This table gives calculated volume per atom, Debye temperature and shear modulus for 12 crystals that contain iridium. All values come from PET-OMat-S calculations that we run in UPET.

<table>
<tr><th>crystal</th><th>volume per atom (Å³)</th><th>elastic Debye temperature (K)</th><th>shear modulus (GPa)</th></tr>
<tr><td>MnFeNi5Ir (Pmm2)</td><td>11.7</td><td>438</td><td>95</td></tr>
<tr><td>Co3Ir2 (Immm)</td><td>12.5</td><td>405</td><td>121</td></tr>
<tr><td>TiTaIrMo (F-43m)</td><td>15.9</td><td>372</td><td>107</td></tr>
<tr><td>AlCoNiIr (Pmmm)</td><td>12.4</td><td>371</td><td>74</td></tr>
<tr><td>Al4NiPtIr2 (Pm)</td><td>13.9</td><td>362</td><td>76</td></tr>
<tr><td>CuPtIr (P3m1)</td><td>14.1</td><td>322</td><td>96</td></tr>
<tr><td>Ti2CuIr (P4/mmm)</td><td>14.7</td><td>321</td><td>55</td></tr>
<tr><td>CuIr (WC type)</td><td>13.5</td><td>317</td><td>80</td></tr>
<tr><td>Al4Cu5Ir (C2/m)</td><td>14.0</td><td>280</td><td>29</td></tr>
<tr><td>Cu2AgIr (Pmm2)</td><td>14.2</td><td>278</td><td>50</td></tr>
<tr><td>Ag4PtIr3 (P-6m2)</td><td>16.0</td><td>263</td><td>61</td></tr>
<tr><td>CoIrGe2 (P2_1)</td><td>14.1</td><td>246</td><td>37</td></tr>
</table>

The Debye temperature ranges from 246 K for CoIrGe2 up to 438 K for MnFeNi5Ir. Crystals with a higher Debye temperature tend to have a higher shear modulus as well. The trend breaks for MnFeNi5Ir and TiTaIrMo. Although the Debye temperature of MnFeNi5Ir is higher (438 K, compared with 372 K for TiTaIrMo), the shear modulus of MnFeNi5Ir is lower (95 GPa, compared with 107 GPa). Taking the 3 crystals that contain nickel as one group, we obtain a mean Debye temperature of 390 K. The other crystals give 312 K. CuPtIr and Ti2CuIr have nearly the same Debye temperature (322 K and 321 K), but their shear moduli differ clearly (96 GPa and 55 GPa).